Minimum optical phonon frequency, maximum zone-centre phonon frequency without LO shift and elastic constant C44 of crystals of space group P6_3mc

The table lists the minimum optical phonon frequency, maximum zone-centre phonon frequency without LO shift and elastic constant C44 of 18 crystals of space group P6_3mc. All values were calculated with PET-MAD-S 1.6 in UPET.

| crystal | min. optical phonon at Γ (cm⁻¹) | max. phonon at Γ, no LO shift (cm⁻¹) | C44 (GPa) |
|---|---|---|---|
| MgBeSe2 | −96.4 | 565.83 | 20.5 |
| LiAlPI | 20.2 | 594.80 | 4.0 |
| NaHgP | 20.9 | 222.74 | 4.0 |
| KSnBi | 29.1 | 141.91 | 13.8 |
| K6HgTe4 | 31.6 | 144.95 | 7.9 |
| NaCdP | 32.8 | 266.56 | 6.8 |
| RbSnAs | 37.0 | 199.86 | 17.2 |
| K6MgTe4 | 38.4 | 244.12 | 8.4 |
| Al5AsC3 | 41.9 | 879.03 | 55.4 |
| K6ZnTe4 | 42.3 | 158.05 | 10.0 |
| NaSnP | 50.0 | 329.54 | 24.0 |
| MgAuAs | 51.1 | 221.38 | 27.0 |
| SiGe | 64.6 | 412.29 | 41.7 |
| ScVSbP | 85.3 | 390.19 | 98.1 |
| LuPdGe | 86.2 | 200.98 | 50.3 |
| HfTiC2 | 88.1 | 688.49 | 95.0 |
| NbMoCN | 110.4 | 644.70 | 187.7 |
| ZrTiC2 | 115.8 | 677.85 | 93.4 |

Of the crystals listed, 4 contain carbon. Their mean elastic constant C44 is 107.9 GPa, while the remaining crystals average 23.8 GPa. Where the elastic constant C44 is higher, the minimum optical phonon frequency is mostly higher too. Compare MgBeSe2 with NaCdP. With 20.5 GPa against 6.8 GPa, MgBeSe2 has the higher elastic constant C44. Its minimum optical phonon frequency, however, is lower, at −96.4 cm⁻¹ against 32.8 cm⁻¹.

A negative frequency in this table stands for an imaginary one. It means the structure is not stable in this form.